## Crystals with the Heusler structure and their calculated elastic constant C11, lattice parameter a and elastic constant C44

Calculations with MACE at the MACE-MPA-0 level yielded the elastic constant C11, lattice parameter a and elastic constant C44 reported below for 11 crystals with the Heusler structure.

```
crystal	C11 (GPa)	a (Å)	C44 (GPa)
Mg2AgAu	81	6.6165	45
Ta2CoMo	369	6.2882	89
MnNi2Ge	160	5.8204	80
V2CrFe	392	5.7850	92
Ca2LiTl	38	7.7319	25
AlCo2W	243	5.8522	108
ZnCo2As	200	5.7944	41
MnInCu2	128	6.2344	72
CsNa2As	40	7.7107	2
MnGaCo2	234	5.7431	146
MnInNi2	142	6.0771	89
```

In general, a higher elastic constant C11 goes along with a smaller lattice parameter a in this set. Not all pairs follow the trend. For Ta2CoMo, the elastic constant C11 is higher than for MnNi2Ge (369 GPa against 160 GPa), while the lattice parameter a of Ta2CoMo (6.2882 Å) is larger than that of MnNi2Ge (5.8204 Å). The lattice parameter a ranges from 5.7431 Å for MnGaCo2 to 7.7319 Å for Ca2LiTl.